Results for single layers: band gap and electron affinity

The table below lists the band gap and electron affinity of 11 single layers, calculated with PBEsol in PySCF.

| crystal | band gap (eV) | electron affinity (eV) |
|---|---|---|
| BN | 4.62 | 1.36 |
| WSe2 | 1.71 | 3.35 |
| Pt3TeSe3S2 | 1.43 | 4.14 |
| WTeSe | 1.41 | 3.36 |
| Hf4SeS7 | 0.98 | 5.32 |
| Bi2Te3 | 0.92 | 4.45 |
| GeBi2Te4 | 0.78 | 3.44 |
| Bi2Sb2Te5Se | 0.64 | 4.51 |
| SnBi2Te4 | 0.63 | 3.61 |
| Hf2Se3S | 0.51 | 5.19 |
| HfSe2 | 0.46 | 5.09 |

On the whole, the band gap tends to fall as the electron affinity rises. Compare Hf4SeS7 with SnBi2Te4: the former has the larger electron affinity, at 5.32 eV against 3.61 eV, but its band gap of 0.98 eV is larger than the 0.63 eV of SnBi2Te4. BN tops the table for band gap with 4.62 eV, while HfSe2 comes last with 0.46 eV.